A look at formation energy and Young's modulus in crystals that contain sulfur

For 10 crystals that contain sulfur, we calculated the formation energy and Young's modulus. The calculations used PBEsol and were carried out in VASP.

```json
[
  {"crystal": "Rb4SnS4", "structure": "P-43m", "formation energy (eV/atom)": -0.9664, "Young's modulus (GPa)": 20.75},
  {"crystal": "MgCd2TeS2", "structure": "P3m1", "formation energy (eV/atom)": -0.7200, "Young's modulus (GPa)": 42.35},
  {"crystal": "Mg6TeSeS4", "structure": "P3", "formation energy (eV/atom)": -1.2695, "Young's modulus (GPa)": 42.89},
  {"crystal": "Cd3HgSeS3", "structure": "Pm", "formation energy (eV/atom)": -0.4956, "Young's modulus (GPa)": 44.32},
  {"crystal": "GaCuS2", "structure": "R-3m", "formation energy (eV/atom)": -0.3886, "Young's modulus (GPa)": 53.29},
  {"crystal": "Zn2CdS3", "structure": "I-4m2", "formation energy (eV/atom)": -0.7356, "Young's modulus (GPa)": 71.64},
  {"crystal": "Zn4TeSeS2", "structure": "P-42m", "formation energy (eV/atom)": -0.6301, "Young's modulus (GPa)": 76.19},
  {"crystal": "ZnBeTeS", "structure": "R3m", "formation energy (eV/atom)": -0.4631, "Young's modulus (GPa)": 81.34},
  {"crystal": "MgSn3S4", "structure": "Pm-3m", "formation energy (eV/atom)": -0.6416, "Young's modulus (GPa)": 83.70},
  {"crystal": "BaMg3S4", "structure": "Pm-3m", "formation energy (eV/atom)": -1.3215, "Young's modulus (GPa)": 93.29}
]
```

Knowing the Young's modulus of a crystal here says little about its formation energy. MgCd2TeS2 and Mg6TeSeS4 have nearly the same Young's modulus, 42.35 GPa and 42.89 GPa. Their formation energy differs clearly, -0.7200 eV/atom against -1.2695 eV/atom. Crystals that contain zinc number 3 here. They have a mean Young's modulus of 76.39 GPa, while the others have one of 54.37 GPa.